Each row holds one of 14 point defects in crystals that contain nitrogen, with its gap between filled and empty levels and maximum atomic spin moment as calculated by LDA in CP2K. We take the crystal structures from relaxations carried out with PBE.

```
crystal,crystal structure,defect,gap between filled and empty levels (eV),max. spin moment of an atom (μB)
Ge2SiN4,Pm,"Ge vacancy (site 1 of 4), cell of 41 atoms",0.03,0.999
AlGaIn2N4,P3m1,"In vacancy (site 1 of 2), cell of 31 atoms",0.00,0.769
GaInN2,P-4m2,"In vacancy, cell of 31 atoms",0.14,0.675
Al2Ga3InN6,Cm,"N interstitial, cell of 25 atoms",0.44,0.618
AlN,wurtzite,"N interstitial, cell of 49 atoms",0.42,0.598
Si3Ge3N8,C2,6.25% O,0.16,0.588
AlGaIn4N6,Cm,"N interstitial, cell of 37 atoms",0.00,0.540
Al5GaN6,Cm,8.33% C,0.00,0.538
Si3N4,P31c,"N vacancy (site 1 of 4), cell of 27 atoms",0.28,0.467
GaN,wurtzite,"N interstitial, cell of 37 atoms",0.00,0.418
Si2Ge3SnN8,Pm,"Cu interstitial, cell of 29 atoms",0.21,0.401
Zr3N4,Fd-3m,"Zr vacancy (6-fold site), cell of 27 atoms",0.00,0.356
AlB2N3,Cm,"N vacancy (next to 2 B), cell of 29 atoms",0.39,0.321
Ca2NF,R-3m,"N vacancy, cell of 27 atoms",0.12,0.154
```

Knowing the gap between filled and empty levels of a crystal here tells little about its maximum atomic spin moment.